## Point defects in crystals that contain indium: calculated density of states near the Fermi level, change in volume per atom and distance to the site's neighbours

Using CP2K at the LDA level, we have calculated the density of states near the Fermi level, change in volume per atom and distance to the site's neighbours of 11 point defects in crystals that contain indium. The results are collected in the table below.

| crystal | crystal structure | defect | DOS within 0.4 eV of the Fermi level (states/eV per atom) | change in volume (%) | mean distance to neighbours (Å) |
|---|---|---|---|---|---|
| In3AsPN | P3m1 | C-doped, cell of 24 atoms | 0.136 | -4.029 | 2.161 |
| Mg4InSb | R-3m | Ge-doped, cell of 24 atoms | 0.193 | -2.714 | 2.836 |
| VInP2I2 | P-6m2 | Cl-doped, cell of 24 atoms | 0.492 | -1.835 | 2.759 |
| VInC2 | P3m1 | 25% N | 0.506 | -1.754 | 1.862 |
| Ga2InSb2As | P3m1 | Sn-doped, cell of 24 atoms | 0.119 | -0.556 | 2.669 |
| GaIn2Te3 | P-3m1 | Si-doped, cell of 24 atoms | 0.418 | -0.280 | 2.892 |
| Al2InPN2 | P3m1 | C-doped, cell of 24 atoms | 0.089 | -0.160 | 1.886 |
| In3Ag7 | P3m1 | 16.7% Sn | 0.303 | 0.478 | 2.989 |
| GaInSbP | P3m1 | Pb-doped, cell of 36 atoms | 0.210 | 0.863 | 2.718 |
| InBi | zinc blende | Pb-doped, cell of 32 atoms | 0.156 | 0.969 | 2.962 |
| Ga2InBi2Sb | P3m1 | Pb-doped, cell of 24 atoms | 0.149 | 2.810 | 2.934 |

Comparison of the density of states near the Fermi level with the distance to the site's neighbours reveals no consistent trend across these crystals. Of the crystals considered, VInC2 with 25% N has the highest density of states near the Fermi level, at 0.506 states/eV per atom, whereas C-doped Al2InPN2 has the lowest, at 0.089 states/eV per atom.